Films with (110) faces: surface energy and mean nearest-neighbour distance

Each of the 10 films with (110) faces in the table was calculated with PET-MAD-S 1.6 in UPET, and the table gives the resulting surface energy and mean nearest-neighbour distance.

```
crystal	crystal structure	film	surface energy (J/m²)	mean nearest-neighbour distance (Å)
AlN(110)	rock salt	4.3 Å	3.8	1.98
TaRe2(110)	I4/mmm	8.9 Å	2.8	2.64
WSi2(110)	I4/mmm	20.4 Å	2.2	2.55
MgSiN2(110)	I-42d	9.8 Å	2.2	1.79
ZrHfN2(110)	P4/mmm	9.1 Å	1.4	2.20
SiO2(110)	rutile	15.0 Å	1.4	1.73
ThGe2(110)	I4_1/amd	4.3 Å	0.9	2.75
MgIn(110)	P4/mmm	13.7 Å	0.6	3.14
PbTe(110)	rock salt	4.6 Å	0.2	3.03
K(110)	bcc	7.5 Å	0.1	4.60
```

Of all the entries, AlN(110) reaches the highest surface energy and K(110) the lowest, with 3.8 J/m² and 0.1 J/m² respectively. On the whole, surface energy and mean nearest-neighbour distance move in opposite directions here: where the surface energy is higher, the mean nearest-neighbour distance is mostly smaller.

The tendency does not hold for TaRe2(110) and SiO2(110). Although the surface energy of TaRe2(110) is higher (2.8 J/m² compared with 1.4 J/m²), its mean nearest-neighbour distance of 2.64 Å is larger than the 1.73 Å of SiO2(110). The mean surface energy is 2.5 J/m² for the 3 crystals that contain nitrogen and 1.2 J/m² for all other entries.